# Comparing density and volume per atom in crystals that contain iridium

Here we look at 9 crystals that contain iridium. For each one, the table gives the density and volume per atom, calculated with CHGNet 0.3.0 using the chgnet package.

| crystal | density (g/cm³) | volume per atom (Å³) |
|---|---|---|
| Na2IrO3 (C2/m) | 6.8 | 11.63 |
| Al2CoIr (P4/mmm) | 10.0 | 12.73 |
| IrSi (P2_13) | 13.5 | 13.58 |
| IrRu4 (P-3m1) | 14.1 | 14.07 |
| IrRu3 (Imm2) | 14.6 | 14.09 |
| IrRu (P4/mmm) | 17.1 | 14.21 |
| VIr3 (I4/mmm) | 18.5 | 14.07 |
| Ir3Mo (P6_3/mmc) | 19.0 | 14.69 |
| NbIr6W (P-6m2) | 19.8 | 15.00 |

The crystal with the largest volume per atom is NbIr6W (15.00 Å³), and the one with the smallest volume per atom is Na2IrO3 (11.63 Å³). Comparing any two crystals in the table, the one with the larger volume per atom will usually have the higher density too. This is a general pattern rather than a rule without exceptions. We can see an exception when we compare IrRu3 with VIr3. IrRu3 has the larger volume per atom (14.09 Å³ against 14.07 Å³), and yet its density of 14.6 g/cm³ is lower than the 18.5 g/cm³ of VIr3. To find the density, we divide the mean atomic mass by the volume per atom. If the mass is given in u and the volume in Å³, we then multiply by 1.6605 to obtain g/cm³.